### Table of minimum direct gaps for crystals that contain molybdenum

Below are 7 crystals that contain molybdenum. Their minimum direct gaps were computed at the r2SCAN level with the unnamed code. All crystal structures had been optimized with rVV10 before the calculations. One column is not a calculated result. The mean atomic mass follows from the formula of each crystal.

```
crystal            mean atomic mass (u)  minimum direct gap (eV)
MoO3 (P2_1/c)                      36.0                    1.994
WMo3Te6Se2 (P3m1)                 116.3                    0.945
MoSnS4 (P-6m2)                     57.1                    1.122
WMoSe3S (P3m1)                     91.5                    0.880
WMo3Te8 (Imm2)                    124.4                    0.974
WMoTe4 (Pmma)                     131.7                    0.943
CrMoO6 (Pm)                        30.5                    1.630
```

A tendency appears when we sort by the mean atomic mass. As the mean atomic mass becomes higher, the minimum direct gap mostly becomes smaller. WMo3Te8 and WMoSe3S run against this tendency. Although WMo3Te8 has the higher mean atomic mass (124.4 u, compared with 91.5 u for WMoSe3S), its minimum direct gap of 0.974 eV is larger than the 0.880 eV of WMoSe3S. Of all the crystals, MoO3 has the largest minimum direct gap, with 1.994 eV. At the other end stands WMoSe3S, with 0.880 eV.